## Table of crystals of three elements with elastic constant C12, shear modulus and volume per atom

Each row of the table is one of 12 crystals of three elements. The columns give the elastic constant C12, shear modulus and volume per atom. These are results of PET-MAD-S 1.6 calculations in UPET.

```
crystal	C12 (GPa)	shear modulus (GPa)	volume per atom (Å³)
Hf4NbN5 (I4/mmm)	213.93	105.5	11.49
Ta3MoC2 (P3m1)	134.13	109.7	13.46
HfRhSi (P-62m)	102.36	99.8	15.53
TiNbB (P3m1)	87.64	60.5	14.35
GaW4Se8 (F-43m)	67.76	48.7	20.59
GaAlP2 (P3m1)	52.73	49.0	20.43
Cd5TeS4 (R3m)	44.08	15.3	27.09
SnPbB12 (P4/mmm)	42.84	80.4	10.36
Ti4Al5Ag (P4/mmm)	34.92	57.5	16.11
MgPb2Se3 (P-3m1)	34.84	26.3	26.43
La3TlC (Pm-3m)	30.94	41.8	28.19
Al2GaH9 (P-3m1)	26.61	44.6	9.97
```

The elastic constant C12 and the shear modulus tend to rise together. There may be exceptions. The tendency does not hold for GaW4Se8 and SnPbB12. The elastic constant C12 of GaW4Se8 is 67.76 GPa, that of SnPbB12 is 42.84 GPa. The shear modulus of GaW4Se8 is 48.7 GPa, that of SnPbB12 is 80.4 GPa, so it is lower for GaW4Se8. No crystal in the table has an elastic constant C12 above that of Hf4NbN5, which is 213.93 GPa. No crystal has one below that of Al2GaH9, which is 26.61 GPa.